Change in volume per atom and distance to the site's neighbours across point defects in crystals that contain oxygen, as calculated

SevenNet 0.13.0 calculations at the SevenNet-l3i5 level supplied the change in volume per atom and distance to the site's neighbours of the 10 point defects in crystals that contain oxygen collected here.

| crystal | crystal structure | defect | change in volume (%) | mean distance to neighbours (Å) |
|---|---|---|---|---|
| ZnWO4 | P2/c | Ti-doped, cell of 24 atoms | -0.93 | 2.0107 |
| W3MoO12 | Amm2 | F-doped, cell of 32 atoms | 0.77 | 2.0541 |
| Ta2O5 | Pmmn | 12.5% Ce | 0.24 | 2.3453 |
| YBi2ClO4 | P4/mmm | Sn-doped, cell of 32 atoms | -1.27 | 2.1589 |
| HfO2 | P4_2/nmc | F-doped, cell of 24 atoms | 1.08 | 2.1168 |
| Mg3AlGaO6 | R3m | N-doped, cell of 44 atoms | 0.53 | 1.8416 |
| Ta2VO6 | P4_2/mnm | Sb-doped, cell of 36 atoms | 0.63 | 2.2265 |
| Mg2ZnO3 | I4/mmm | 6.67% N, +0.75% biaxial strain in the (001) plane | 0.62 | 2.1035 |
| MgZnO2 | Pm | Sb-doped, cell of 24 atoms | 4.43 | 2.2515 |
| Al2O3 | R-3c | N-doped, cell of 40 atoms | 0.65 | 1.9171 |

No clear link between change in volume per atom and distance to the site's neighbours emerges from these rows. Those that contain magnesium, 3 in all, reach a mean change in volume per atom of 1.86 %, while the remaining crystals average 0.17 %.